### Calculated effective electron mass and effective hole mass for crystals that contain indium

For 7 crystals that contain indium, the table gives the effective electron mass and effective hole mass as calculated with PBE in FLEUR. Before these calculations, the structures had been relaxed with another method, LDA. Mean atomic masses come straight from the formula, not from the calculations.

| crystal | electron mass (mₑ) | hole mass (mₑ) | mean atomic mass (u) |
|---|---|---|---|
| InAlSb2 (P-4m2) | 0.05 | 0.10 | 96.3 |
| YInN2 (R-3m) | 0.20 | 0.63 | 57.9 |
| AlGa2InO6 (R3) | 0.27 | 1.65 | 37.7 |
| Sc2AlInN4 (Pmmm) | 0.28 | 0.39 | 36.0 |
| AlInO3 (R3c) | 0.30 | 2.81 | 38.0 |
| Sc5InN6 (P-3m1) | 0.34 | 0.39 | 35.3 |
| Y2ScInN4 (R-3m) | 0.40 | 0.55 | 49.2 |

Of all the crystals listed, AlInO3 has the largest effective hole mass (2.81 mₑ) and InAlSb2 the smallest (0.10 mₑ). For these crystals, the effective electron mass does not follow the effective hole mass in any clear way. For the 4 crystals that contain nitrogen, the effective hole mass averages 0.49 mₑ. The other crystals average 1.52 mₑ.